The table below lists the ionisation energy, electron affinity and minimum direct gap of 10 films with (110) faces, all calculated with PBE in GPAW. The structures were not relaxed with the same method. That step had been done with PBEsol beforehand.

\begin{tabular}{lrrrrr}
\hline
crystal & crystal structure & film & ionisation energy (eV) & electron affinity (eV) & minimum direct gap (eV) \\
\hline
LiF(110) & rock salt & 9.9 Å & 7.14 & 1.04 & 6.10 \\
C(110) & diamond & 7.5 Å, H-capped & 3.20 & 1.05 & 2.15 \\
ZrO2(110) & I4\_1/amd & 7.1 Å & 5.86 & 2.61 & 3.25 \\
MgF2(110) & rutile & 13.1 Å & 8.91 & 2.85 & 6.09 \\
SiC(110) & zinc blende & 9.2 Å, H-capped & 5.11 & 3.10 & 2.01 \\
GaPO4(110) & C222\_1 & 5.0 Å & 8.14 & 3.54 & 4.62 \\
BeTe(110) & zinc blende & 13.9 Å & 5.20 & 3.71 & 2.16 \\
SnSe(110) & rock salt & 8.4 Å & 4.48 & 3.83 & 0.71 \\
CdTe(110) & zinc blende & 13.8 Å & 5.22 & 3.90 & 1.32 \\
SiO2(110) & C222\_1 & 13.0 Å & 6.04 & 4.32 & 1.72 \\
\hline
\end{tabular}

The electron affinity and the minimum direct gap mostly move in opposite directions here, with a larger electron affinity usually meaning a smaller minimum direct gap. The tendency does not hold for GaPO4(110) and C(110). Although GaPO4(110) has a larger electron affinity (3.54 eV against 1.05 eV), its minimum direct gap (4.62 eV) is larger than that of C(110) (2.15 eV).

The same kind of exception shows up for BeTe(110) and SiC(110). Going by electron affinity, BeTe(110) is ahead with 3.71 eV to 3.10 eV, and still its minimum direct gap of 2.16 eV is larger than the 2.01 eV we get for SiC(110). The electron affinity is almost identical for LiF(110) and C(110), at 1.04 eV and 1.05 eV. Their minimum direct gap is not: 6.10 eV for LiF(110) and 2.15 eV for C(110). The minimum direct gap is largest for LiF(110) (6.10 eV) and smallest for SnSe(110) (0.71 eV).